# A table of density and mean nearest-neighbour distance for elemental crystals

The 19 elemental crystals in the following table are characterised by their density and mean nearest-neighbour distance, each value being the result of a calculation with HSE06 in VASP.

```
crystal  structure  density (g/cm³)  mean nearest-neighbour distance (Å)
Rh             hcp             12.6                                2.656
Te          P3_121              5.8                                2.795
Nb             hcp              8.4                                2.844
Cu             hcp              8.8                                2.567
Ru             fcc             12.6                                2.658
Si            Ia-3              2.6                                2.315
Ta             hcp             16.3                                2.884
Sn         diamond              5.6                                2.837
Si         diamond              2.3                                2.352
Ta             bcc             16.7                                2.859
Ge         diamond              5.2                                2.463
Ti             hcp              4.7                                2.857
Te             R-3              5.5                                2.780
Ag             bcc             10.0                                2.856
Au             bcc             18.6                                2.836
Na             bcc              1.0                                3.658
Ti             bcc              4.7                                2.809
Li             fcc              0.6                                3.070
Ge        P4_32_12              5.8                                2.482
```

In this table the mean nearest-neighbour distance does not follow the density in any evident manner. Of the crystals listed, Au has the highest density, 18.6 g/cm³, and Li the lowest, at 0.6 g/cm³.